Table of surface energy, ionisation energy, electron affinity and minimum direct gap for films that contain magnesium

Below are 11 films that contain magnesium with their surface energy, ionisation energy, electron affinity and minimum direct gap. All values were calculated with PBEsol using GPAW 26.7.0.

| crystal | crystal structure | film | surface energy (J/m²) | ionisation energy (eV) | electron affinity (eV) | minimum direct gap (eV) |
|---|---|---|---|---|---|---|
| MgO(11-20) | wurtzite | 9.9 Å | 1.453 | 5.712 | 2.566 | 3.15 |
| Na2MgCl4(100) | Pbam | 13.7 Å | 0.333 | 6.751 | 2.754 | 4.00 |
| MgWO4(110) | I4_1/amd | 7.1 Å | 0.664 | 7.213 | 3.406 | 3.81 |
| MgSe(001) | rock salt | 8.2 Å | 0.428 | 5.387 | 3.529 | 2.28 |
| MgCdTe2(110) | I-42d | 6.9 Å | 0.341 | 5.509 | 3.606 | 1.97 |
| MgTe(10-10) | P6_3mc | 11.8 Å | 0.414 | 5.701 | 3.773 | 1.93 |
| MgCdSe2(110) | I-42d | 6.4 Å | 0.450 | 5.877 | 3.820 | 2.06 |
| MgZnCd2S4(11-20) | P3m1 | 10.0 Å | 0.424 | 6.033 | 3.978 | 2.06 |
| MgCd2AsP(11-20) | P3m1 | 4.2 Å | 0.610 | 4.942 | 3.995 | 0.95 |
| MgZn2HgS4(11-20) | P3m1 | 7.8 Å | 0.395 | 6.118 | 4.117 | 2.01 |
| MgCu2O3(100) | Pmmn | 8.0 Å | 0.872 | 4.559 | 4.377 | 0.24 |

Among these, Na2MgCl4(100) has the largest minimum direct gap (4.00 eV) and MgCu2O3(100) has the smallest minimum direct gap (0.24 eV). There is a general tendency here: the minimum direct gap is mostly smaller where the electron affinity is larger. MgZnCd2S4(11-20) doesn't follow this tendency: its electron affinity is larger than that of MgCdTe2(110) (3.978 eV against 3.606 eV), yet its minimum direct gap is larger (2.06 eV against 1.97 eV).